# Calculated mean nearest-neighbour distance and ionisation energy of sheets that contain selenium

We calculated the mean nearest-neighbour distance and ionisation energy of 12 sheets that contain selenium with r2SCAN+D3(BJ), using GPAW 26.7.0, and collect the results in the table below.

```
crystal                         form  mean nearest-neighbour distance (Å)  ionisation energy (eV)
HgPSe3                      2 layers                               2.2697                    6.02
Al2SeS                  single layer                               2.3788                    6.21
WSeS                    single layer                               2.4500                    5.58
GeSe2        turned 180°, Se over Se                               2.5491                    5.86
In2Se3                  single layer                               2.6999                    6.51
WTeSe                   single layer                               2.5996                    5.00
Sn2Se3S                 single layer                               2.6421                    6.34
In2SeS                  single layer                               2.5804                    6.41
HfTeSe          parallel, Se over Se                               2.7395                    4.93
GeSn2Se6                    2 layers                               2.6272                    6.11
HfSeS        turned 180°, Se over Hf                               2.5848                    6.10
Hf3Te2Se2S2             single layer                               2.6353                    4.98
```

The mean nearest-neighbour distance ranges from 2.2697 Å for HgPSe3 to 2.7395 Å for HfTeSe. Across the crystals listed, the ionisation energy gives no reliable indication of the mean nearest-neighbour distance.